**Minimum direct gaps calculated for crystals that contain aluminium**

Calculated values of the minimum direct gaps for 14 crystals that contain aluminium are summarized below. The calculations used optB88-vdW as implemented in SIESTA. Prior to these calculations, the structures were relaxed with PBE. Only the mean atomic mass is not a computed quantity here, as it is determined by the formula.

| crystal | minimum direct gap (eV) | mean atomic mass (u) |
|---|---|---|
| Al2SiO5 (Cmcm) | 5.45 | 20 |
| ScAlO3 (R32) | 4.46 | 24 |
| LuAlO3 (P-3m1) | 3.09 | 50 |
| ZnAlGaO4 (R3m) | 1.91 | 32 |
| Al2Ga3P5 (R3m) | 1.75 | 42 |
| ScAl2InCd2O8 (Pm) | 1.64 | 40 |
| Sc4AlN5 (C2/m) | 1.37 | 28 |
| Sc4AlN5 (R-3m) | 1.36 | 28 |
| Al5In2BN8 (P3m1) | 1.07 | 30 |
| Al5GaSb6 (P31m) | 0.81 | 78 |
| Al5Sb2P3 (R3m) | 0.63 | 47 |
| AlGa2As3 (Imm2) | 0.61 | 65 |
| AlIn4N5 (R-3m) | 0.44 | 56 |
| TaNbAl2Fe4 (R-3m) | 0.33 | 69 |

Crystals with a higher mean atomic mass tend to have a smaller minimum direct gap, although the trend is not strict. An example that departs from the trend is LuAlO3. Its mean atomic mass of 50 u lies above the 28 u of Sc4AlN5 (R-3m), yet its minimum direct gap is larger: 3.09 eV against 1.36 eV. The largest minimum direct gap in the table belongs to Al2SiO5 (5.45 eV), and the smallest to TaNbAl2Fe4 (0.33 eV).